**Point defects in crystals that contain fluorine: gap between filled and empty levels and maximum atomic spin moment**

This section reports gap between filled and empty levels and maximum atomic spin moment of 8 point defects in crystals that contain fluorine, computed with mBJ in VASP. The input structures were relaxed with PBE prior to this work.

```
crystal    crystal structure                                           defect  gap between filled and empty levels (eV)  max. spin moment of an atom (μB)
CrF3                    R-3c                        H-doped, cell of 32 atoms                                      3.39                              2.78
AlF3                    R-3c                 F interstitial, cell of 33 atoms                                      0.00                              0.88
MgZnF4                  Cmmm                       In-doped, cell of 24 atoms                                      1.53                              0.67
NaAuF4                I4/mcm                       Sn-doped, cell of 24 atoms                                      1.85                              0.63
PbClF                 P4/nmm  25% In, −1.5% biaxial strain in the (001) plane                                      0.75                              0.62
KBe2BO3F2                R32                       Ge-doped, cell of 36 atoms                                      4.78                              0.50
AlTlF4                I4/mcm                       Ge-doped, cell of 24 atoms                                      1.49                              0.49
NaTeH6O6F                 R3                 H interstitial, cell of 31 atoms                                      1.58                              0.22
```

Ge-doped KBe2BO3F2 has the largest gap between filled and empty levels in this set (4.78 eV). The smallest value is that of the F interstitial in AlF3 (0.00 eV). No clear relation between the gap between filled and empty levels and the maximum atomic spin moment is apparent in this table.